# Table of volume per atom, shortest interatomic distance and band gap for crystals with the cubic perovskite structure

The table lists the volume per atom, shortest interatomic distance and band gap of 8 crystals with the cubic perovskite structure, calculated with PBEsol in the unnamed code. With PBEsol, calculated band gaps usually come out smaller than measured values.

| crystal | volume per atom (Å³) | shortest distance (Å) | band gap (eV) |
|---|---|---|---|
| SrMoO3 | 12.3 | 1.975 | 0.0 |
| VPbO3 | 11.4 | 1.922 | 0.0 |
| CaTiSe3 | 23.8 | 2.460 | 0.0 |
| SrVO3 | 11.1 | 1.905 | 0.0 |
| CsSnBr3 | 38.3 | 2.882 | 0.2 |
| AlBiO3 | 10.6 | 1.877 | 1.5 |
| TaAgO3 | 12.3 | 1.976 | 1.6 |
| SrZrO3 | 14.1 | 2.065 | 3.3 |

Sorted by volume per atom, the crystals fall roughly into the same order by shortest interatomic distance. A larger volume per atom usually comes with a larger shortest interatomic distance.